**A data brief on crystals of space group Ama2 that contain selenium: band gaps**

Listed here are 6 crystals of space group Ama2 that contain selenium together with their band gaps. The values come from r2SCAN calculations run in VASP 6.6.1. All geometries had been relaxed with PBE prior to the calculations reported here. The mean atomic mass is not a result of the calculations. It follows directly from the formula.

```
crystal      band gap (eV)  mean atomic mass (u)
In2CuAgSe4             0.0                    90
In2CdTe2Se2            0.5                   108
BaCu2SnSe4             0.6                    87
In2CdSe4               0.9                    94
KNbCu2Se4              1.6                    72
ZnAl2Se4               2.1                    62
```

- At 2.1 eV, the band gap of ZnAl2Se4 is the largest in the set. At the other end is In2CuAgSe4, with 0.0 eV.
- Crystals with a higher mean atomic mass tend to have a smaller band gap.
- One exception is In2CdTe2Se2. Its mean atomic mass of 108 u is higher than the 90 u of In2CuAgSe4, but its band gap, 0.5 eV, is larger than that of In2CuAgSe4, 0.0 eV.

Some of these crystals exist only on paper, and calculations of this kind do not show which of them can be made.